## Computed minimum direct gap, lattice parameter a and density for crystals of space group P4/mmm that contain fluorine

Below are 6 crystals of space group P4/mmm that contain fluorine with their minimum direct gap, lattice parameter a and density, calculated with PBE+D3(BJ) using Quantum ESPRESSO.

```
crystal     minimum direct gap (eV)  a (Å)  density (g/cm³)
Na4SrS2F2                      1.81   4.24             2.04
SrLi4Se2F2                     1.61   4.07             2.75
Na4SrSe2F2                     1.55   4.35             2.57
K4SrSe2F2                      1.31   4.70             2.25
Rb4SrSe2F2                     1.20   4.88             2.80
Na4SrTe2F2                     0.84   4.56             2.94
```

The range of density runs from 2.04 g/cm³ for Na4SrS2F2 up to 2.94 g/cm³ for Na4SrTe2F2. On the whole, the minimum direct gap drops as the density rises, though not in every case.

SrLi4Se2F2 and K4SrSe2F2 go against this. SrLi4Se2F2 has the higher density (2.75 g/cm³ against 2.25 g/cm³), yet its minimum direct gap is larger (1.61 eV against 1.31 eV). Along Na4SrS2F2 2.04 g/cm³, Na4SrSe2F2 2.57 g/cm³, Na4SrTe2F2 2.94 g/cm³, where only one element changes down its group, the density climbs step by step.